Calculated band gaps for crystals that contain strontium

The band gaps of 13 crystals that contain strontium are tabulated below. I obtained them from calculations with HSE06, carried out in VASP. The geometries come from an earlier relaxation with r2SCAN. The column with the mean atomic mass comes from the formula alone.

| crystal | structure | mean atomic mass (u) | band gap (eV) |
|---|---|---|---|
| Sr2Au2AsP | P-6m2 | 112.5 | 0.000 |
| Sr6BiAsN2 | Fm-3m | 83.8 | 1.094 |
| SrSbH | R3m | 70.1 | 0.881 |
| Sr3Ta2O8 | R-3m | 57.9 | 5.770 |
| Sr3HfSnO7 | I4mm | 56.0 | 4.697 |
| SrCl2 | fluorite | 52.8 | 6.608 |
| SrSnO3 | Pnma | 50.9 | 3.433 |
| SrTi2PbO6 | Pmm2 | 48.7 | 3.395 |
| SrCaSn2O6 | Imm2 | 46.1 | 3.654 |
| BaSrZrTiO6 | F-43m | 46.0 | 3.882 |
| Sr3Ga2O6 | I4/mmm | 45.3 | 2.802 |
| BaSr3O8 | Immm | 44.0 | 4.452 |
| SrCaRu2O6 | I-42m | 42.6 | 0.000 |

Comparing mean atomic mass with band gap across these crystals gives no recognisable trend.